**Effective hole mass and minimum direct gap of crystals of three elements**

What follows is a table of effective hole mass and minimum direct gap for 11 crystals of three elements, computed with PBE+D3 in CP2K. The crystal structures themselves had been relaxed beforehand with a different method, PBEsol.

| crystal | structure | hole mass (mₑ) | minimum direct gap (eV) |
|---|---|---|---|
| Al2SbP | P-4m2 | 0.242 | 0.63 |
| AlIn5P6 | Cm | 0.178 | 0.99 |
| MgZn5O6 | P31m | 0.590 | 1.15 |
| Al5In2P7 | I-4m2 | 0.327 | 1.49 |
| Si2P2O | Cmc2_1 | 0.732 | 1.60 |
| GaInO3 | R3c | 1.527 | 1.81 |
| SiGe5N8 | F-43m | 0.714 | 1.98 |
| GaAl3N4 | P-43m | 0.634 | 3.48 |
| LaAlO3 | Imma | 1.580 | 3.78 |
| SrClF | P4/nmm | 1.489 | 5.97 |
| SiCO4 | C222_1 | 1.943 | 6.50 |

SiCO4 has the largest minimum direct gap in the table, at 6.50 eV. The smallest minimum direct gap belongs to Al2SbP, at 0.63 eV. As a rough guide, the crystals whose minimum direct gap is larger are mostly also the ones whose effective hole mass is larger. Compare GaAl3N4 with Si2P2O: the minimum direct gap is 3.48 eV for GaAl3N4 and 1.60 eV for Si2P2O, so GaAl3N4 has the larger minimum direct gap. Even so, its effective hole mass of 0.634 mₑ is smaller than the 0.732 mₑ of Si2P2O.